**Shear modulus and lattice parameter c for crystals with the wurtzite structure**

This table holds calculated shear modulus and lattice parameter c for 12 crystals with the wurtzite structure. The method is PET-MAD-S 1.6, and the program is UPET.

| crystal | shear modulus (GPa) | c (Å) |
|---|---|---|
| HfS | 31 | 8.1448 |
| InP | 30 | 6.8522 |
| AlSb | 27 | 7.1703 |
| BP | 158 | 5.2980 |
| MgO | 44 | 5.0145 |
| GaSb | 31 | 7.1410 |
| BeSe | 53 | 6.0017 |
| SiSn | 30 | 6.9997 |
| LaTe | 7 | 9.1245 |
| CdSe | 16 | 7.0743 |
| MgS | 20 | 6.4686 |
| AlAs | 40 | 6.5979 |

Of all entries, BP has the highest shear modulus (158 GPa) and LaTe the lowest (7 GPa). Crystals with a larger lattice parameter c mostly have a lower shear modulus. Compare HfS with MgS. With 8.1448 Å, HfS has the larger lattice parameter c (against 6.4686 Å), yet its shear modulus of 31 GPa is higher than the 20 GPa of MgS.